### Crystals that contain sulfur, calculated mean nearest-neighbour distance, maximum zone-centre phonon frequency without LO shift and minimum optical phonon frequency

The 14 crystals that contain sulfur in the table come with their mean nearest-neighbour distance, maximum zone-centre phonon frequency without LO shift and minimum optical phonon frequency. These are SevenNet-0+D3(BJ) results from SevenNet. Note on the mass column: these values come from the formulas, not from the calculations.

```
crystal      structure  mean atomic mass (u)  mean nearest-neighbour distance (Å)  max. phonon at Γ, no LO shift (cm⁻¹)  min. optical phonon at Γ (cm⁻¹)
Zr2TiVS8         P-3m1                    45                                2.478                                 349.7                               22
ZnBe2Cd3S6          P1                    51                                2.230                                 527.4                               52
ZrSnS4            P2/m                    56                                2.574                                 316.5                               69
Ga3InS4           P3m1                    57                                2.392                                 323.8                               19
Ga6In2Se5S3       P3m1                    71                                2.469                                 301.1                               11
ZnIn2Se2S2        Cmm2                    74                                2.428                                 292.5                               53
Ga2In2Se3S        P3m1                    80                                2.536                                 264.8                               17
Sb4Se3S3        Pmn2_1                    82                                2.622                                 267.4                               19
MoTeS              R3m                    85                                2.510                                 359.0                              109
In6Se5S             Cm                    93                                2.628                                 262.9                               23
In3TeSeS            Cm                    97                                2.639                                 267.2                               11
Sb4Te2Se3S          Cm                   101                                2.865                                 218.2                               32
Bi3SbTe4S2          Cm                   132                                2.920                                 217.6                               31
Au2S             Pn-3m                   142                                2.280                                 376.4                               23
```

Of all entries, Bi3SbTe4S2 has the largest mean nearest-neighbour distance, 2.920 Å. ZnBe2Cd3S6 has the smallest one, 2.230 Å. Where the maximum zone-centre phonon frequency without LO shift is higher, the mean nearest-neighbour distance is usually smaller. An example against the trend: MoTeS has a maximum zone-centre phonon frequency without LO shift of 359.0 cm⁻¹, ZnIn2Se2S2 one of 292.5 cm⁻¹. The mean nearest-neighbour distance of MoTeS is 2.510 Å, which is larger than 2.428 Å for ZnIn2Se2S2.